We consider 14 films with (11-20) faces that contain germanium. Their surface energy, mean nearest-neighbour distance and minimum direct gap, given in the table, are results of r2SCAN calculations carried out in the unnamed plane-wave code.

```
crystal	crystal structure	film	surface energy (J/m²)	mean nearest-neighbour distance (Å)	minimum direct gap (eV)
GeSn4Te4Se(11-20)	R3m	6.5 Å	0.3	2.772	0.794
CaSiGe(11-20)	R3m	3.9 Å	0.9	2.540	0.644
HgGeS(11-20)	P3m1	7.1 Å	0.2	2.497	1.470
Ti2Pt2SiGe(11-20)	R3m	8.3 Å	2.2	2.480	0.173
CuGeAsSe(11-20)	R3m	7.9 Å	0.5	2.371	0.628
Ge2Sn3C(11-20)	P3m1	4.1 Å	0.5	2.352	0.829
GeSn3C2(11-20)	P3m1	7.6 Å	0.9	2.226	0.461
GeSn5C4(11-20)	R3m	3.7 Å	0.9	2.114	0.911
Si3Ge2SnC2(11-20)	P3m1	3.6 Å	0.7	2.015	1.182
Si2GeC(11-20)	P3m1	8.5 Å	0.4	1.999	0.462
Si3GeSnC3(11-20)	P3m1	6.7 Å	1.0	1.927	0.800
ZnGeO3(11-20)	R-3	7.5 Å	1.3	1.870	2.591
MgGeN2(11-20)	P3m1	6.4 Å	1.3	1.843	1.460
ZnGeN2(11-20)	R3m	8.1 Å	1.3	1.843	0.619
```

The minimum direct gap is largest for ZnGeO3(11-20), which reaches 2.591 eV, and smallest for Ti2Pt2SiGe(11-20), which has 0.173 eV. No clear tendency links the mean nearest-neighbour distance with the minimum direct gap in this set of crystals. Although the mean nearest-neighbour distance of ZnGeO3(11-20), 1.870 Å, is close to that of MgGeN2(11-20), 1.843 Å, their minimum direct gaps differ clearly: 2.591 eV against 1.460 eV.